I calculated the band gap and electron affinity of 8 films that contain magnesium with PW91, using SIESTA 5.4.2, and the values are collected in the table below. I should mention that the geometries were relaxed beforehand with PBEsol.

| crystal | crystal structure | film | band gap (eV) | electron affinity (eV) |
|---|---|---|---|---|
| MgGeN2(100) | Pna2_1 | 11.0 Å | 1.4 | 3.23 |
| MgZnCd2S4(11-20) | P3m1 | 6.0 Å | 2.6 | 3.50 |
| MgZnO2(010) | C2/m | 4.5 Å | 0.2 | 3.85 |
| Mg3HgTe3S(11-20) | P3m1 | 6.7 Å | 2.2 | 3.18 |
| MgSe(11-20) | wurtzite | 4.2 Å | 3.3 | 2.98 |
| Mg2Zn3Se2S3(11-20) | R3m | 3.9 Å | 3.3 | 2.88 |
| Mg4CdS5(100) | I-4m2 | 6.0 Å | 2.8 | 3.02 |
| MgGeO3(001) | C2/c | 10.2 Å | 2.6 | 3.57 |

There is a loose tendency for crystals with a larger electron affinity to have a smaller band gap. One case that goes against this is MgGeO3(001) and MgGeN2(100): MgGeO3(001) has the larger electron affinity of the two (3.57 eV against 3.23 eV), yet its band gap of 2.6 eV is larger than the 1.4 eV of MgGeN2(100).